We consider 6 sheets that contain copper. Their mean nearest-neighbour distance and density of states near the Fermi level, given in the table, are results of PBE calculations carried out in GPAW.

```
crystal,mean nearest-neighbour distance (Å),DOS within 0.2 eV of the Fermi level (states/eV per atom)
CuSnO2,2.0306,0.26
ZnCuPCl,2.3103,0.95
GaCuSeS,2.3528,0.64
Ga2Cu2Te2SeS,2.4350,0.23
GaCuTeSe,2.4720,0.58
CdCuBr4,2.6027,0.58
```

The highest density of states near the Fermi level in the table belongs to ZnCuPCl (0.95 states/eV per atom), the lowest to Ga2Cu2Te2SeS (0.23 states/eV per atom). In this table, the density of states near the Fermi level and the mean nearest-neighbour distance show no clear relation to each other.